# Table of shear modulus and bulk modulus for crystals with the half-Heusler structure

Here we list shear modulus and bulk modulus for 13 crystals with the half-Heusler structure. The calculations used r2SCAN and were run in GPAW 26.7.0.

```
crystal  shear modulus (GPa)  bulk modulus (GPa)
LiMgAl                  5.79                33.2
LiMgSn                 14.89                37.2
LiMgSb                 20.43                43.0
CaMgGe                 31.62                45.3
LiZnSb                 31.36                47.2
LiMgAs                 40.57                50.4
LiGaGe                 42.95                57.1
YPdBi                  42.13                87.1
YPdSb                  47.56                95.6
HfPdSn                 64.48               136.2
TiFeTe                 83.60               157.5
ZrCoAs                 90.56               164.6
TiOsTe                 69.18               171.8
```

The highest shear modulus belongs to ZrCoAs (90.56 GPa). The lowest shear modulus belongs to LiMgAl (5.79 GPa). In most cases, the bulk modulus is higher where the shear modulus is higher. This is a tendency, not a rule. Compare CaMgGe and LiZnSb. CaMgGe has the higher shear modulus, 31.62 GPa against 31.36 GPa. But its bulk modulus is lower, 45.3 GPa against 47.2 GPa. Of the crystals listed, 5 contain magnesium. On average their shear modulus is 22.66 GPa. The other crystals average 58.98 GPa.